## Calculated longitudinal speed of sound, transverse speed of sound, volume per atom and Young's modulus of crystals of three elements

The table lists the longitudinal speed of sound, transverse speed of sound, volume per atom and Young's modulus of 14 crystals of three elements, calculated with MACE-MPA-0 in MACE.

| crystal | structure | longitudinal speed of sound (km/s) | transverse speed of sound (km/s) | volume per atom (Å³) | Young's modulus (GPa) |
|---|---|---|---|---|---|
| Sn9Pb3O16 | C222 | 3.19 | 1.544 | 18.4 | 40.4 |
| HfRuN | P3m1 | 4.11 | 1.974 | 13.3 | 128.8 |
| Ge3SnTe4 | C2/m | 3.63 | 2.106 | 28.4 | 68.4 |
| CoCu2Pt | Pmmm | 4.49 | 2.211 | 12.8 | 161.5 |
| Ti3Nb2Ru5 | P2/m | 5.77 | 2.706 | 15.2 | 182.0 |
| AlRu2Mo | Heusler | 6.24 | 2.769 | 14.3 | 199.6 |
| Co2NiCu | Imm2 | 5.64 | 2.953 | 11.2 | 203.9 |
| Ca2PbO4 | Pbam | 5.50 | 2.975 | 14.3 | 133.3 |
| HfGeO4 | P4/nbm | 6.32 | 3.070 | 10.4 | 212.6 |
| NbVC | P3m1 | 6.82 | 3.156 | 12.6 | 186.2 |
| Ti3Al2Cu2 | I4mm | 6.37 | 3.417 | 14.9 | 157.1 |
| Ti3TaO8 | Pmmm | 7.44 | 3.979 | 11.1 | 232.2 |
| TaV4C5 | I4/mmm | 8.66 | 5.004 | 9.5 | 485.0 |
| B4AsP3 | P-43m | 9.25 | 5.282 | 12.2 | 253.2 |

No crystal here exceeds Ge3SnTe4 in volume per atom, and none falls below TaV4C5. As a tendency, the volume per atom is smaller in those crystals whose Young's modulus is higher. The tendency does not hold for Ti3Nb2Ru5 and HfRuN. Although Ti3Nb2Ru5 has a higher Young's modulus (182.0 GPa, compared with 128.8 GPa), its volume per atom is larger: 15.2 Å³ against 13.3 Å³.